**Effective electron mass and band gap of crystals of space group Cm**

For 8 crystals of space group Cm, the table gives effective electron mass and band gap. The values come from r2SCAN+D3(BJ) calculations run in VASP. Before these calculations, all structures had been relaxed with r2SCAN. The mean atomic mass is not a calculated result. It follows from the formula.

```
crystal,mean atomic mass (u),electron mass (mₑ),band gap (eV)
AlGaIn4As6,84,0.03,0.5
Zn3CdO4,47,0.14,0.8
Al4Ga2Sb5As,78,0.20,0.8
Al3Ga3Sb2As4,69,0.10,1.1
Al2Ga2InAs5,68,0.08,1.3
Al5GaSb2As4,62,0.35,1.4
AlIn5P6,66,0.10,1.4
GaInH6N2F6,21,0.55,5.6
```

GaInH6N2F6 and AlGaIn4As6 mark the two ends of the range in effective electron mass, with 0.55 mₑ and 0.03 mₑ. Crystals with a higher mean atomic mass mostly have a smaller effective electron mass. Al4Ga2Sb5As and AlIn5P6 go against this: Al4Ga2Sb5As has the higher mean atomic mass of the two (78 u against 66 u), yet its effective electron mass is larger, 0.20 mₑ against 0.10 mₑ.